### Calculated formation energy, density and mean nearest-neighbour distance for crystals that contain zinc

We calculated formation energy, density and mean nearest-neighbour distance for 13 crystals that contain zinc with PET-OMat-S, using UPET 0.3.1, and put the results in the table below. The mean atomic mass follows directly from the chemical formula, so no calculation was needed for it.

| crystal | formation energy (eV/atom) | mean atomic mass (u) | density (g/cm³) | mean nearest-neighbour distance (Å) |
|---|---|---|---|---|
| Zn4Cu2AuPt (Pmmm) | -0.24 | 98 | 11.36 | 2.661 |
| VZn2Au (P4/mmm) | -0.07 | 95 | 10.41 | 2.727 |
| ZnMo3N (Pm-3m) | -0.11 | 73 | 8.88 | 2.217 |
| ZnFeNi2 (Pmmm) | -0.12 | 60 | 8.48 | 2.516 |
| ZnAl4Pt (I422) | -0.36 | 61 | 6.28 | 2.628 |
| ZnHgPbTe3 (Imm2) | -0.25 | 143 | 6.26 | 2.845 |
| ZnPbSbP (Pmm2) | 0.06 | 106 | 6.04 | 2.560 |
| SrZn2N2 (P-3m1) | -0.32 | 49 | 5.91 | 2.256 |
| Zn3HgTe2S2 (P3m1) | -0.42 | 90 | 5.64 | 2.506 |
| BaZn2 (Imma) | -0.20 | 89 | 5.19 | 2.894 |
| MgZn2CdSe4 (Cm) | -0.81 | 73 | 4.66 | 2.526 |
| MgZn4SeS4 (R3m) | -0.91 | 49 | 3.82 | 2.382 |
| Ca2ZnN2 (I4/mmm) | -0.76 | 35 | 3.52 | 2.066 |

There's a general trend here: the higher the formation energy, the higher the density, more or less. ZnPbSbP and Zn4Cu2AuPt don't follow the trend. The formation energy of ZnPbSbP is 0.06 eV/atom, that of Zn4Cu2AuPt -0.24 eV/atom, yet ZnPbSbP has the lower density: 6.04 g/cm³ against 11.36 g/cm³.